### Films that contain chlorine: calculated minimum direct gap and electron affinity

For 15 films that contain chlorine, the minimum direct gap and electron affinity given below were obtained from PBEsol calculations performed in VASP. The crystal structures had been relaxed beforehand with PBE.

```
crystal         crystal structure                     film  minimum direct gap (eV)  electron affinity (eV)
KClO3(100)                   Pnma                    6.9 Å                      5.7                     0.9
CsCl(110)               rock salt                   12.5 Å                      4.1                     1.3
Cs2BrCl(10-10)               R-3m                    4.4 Å                      3.4                     1.7
YClO(100)                  P4/nmm                    9.8 Å                      4.6                     1.8
Li5I3Cl2(110)                   –  11 Å, Cl at the surface                      3.0                     1.8
RbNaICl(110)                 P4mm                    6.5 Å                      4.1                     1.9
CsTlBrCl(110)                P4mm                    3.4 Å                      3.3                     2.0
Na3ICl2(11-20)              P-3m1                    8.5 Å                      3.4                     2.3
Pb2ClOF(110)                 Cmme                   10.6 Å                      2.7                     3.0
Na5I2Cl3(100)                C2/m                   18.4 Å                      3.5                     3.1
Cs2TeCl6(111)               Fm-3m                    6.2 Å                      3.0                     3.3
LaCl3(10-10)               P6_3/m                   13.2 Å                      3.8                     3.9
CuAgCl2(11-20)               P3m1                    7.9 Å                      1.3                     4.2
CuCl(10-10)              wurtzite                   13.3 Å                      1.1                     4.3
AgCl(001)               rock salt                    5.6 Å                      2.2                     4.6
```

Across the table, electron affinity and minimum direct gap tend to run in opposite directions: crystals with a larger electron affinity mostly have a smaller minimum direct gap. LaCl3(10-10) and Li5I3Cl2(110) depart from this tendency. LaCl3(10-10) has the larger electron affinity (3.9 eV against 1.8 eV), yet its minimum direct gap (3.8 eV) is larger than that of Li5I3Cl2(110) (3.0 eV). A similar departure occurs for RbNaICl(110) and Cs2BrCl(10-10). Although RbNaICl(110) has the larger electron affinity (1.9 eV, compared with 1.7 eV for Cs2BrCl(10-10)), the minimum direct gap of RbNaICl(110) is larger, at 4.1 eV against 3.4 eV.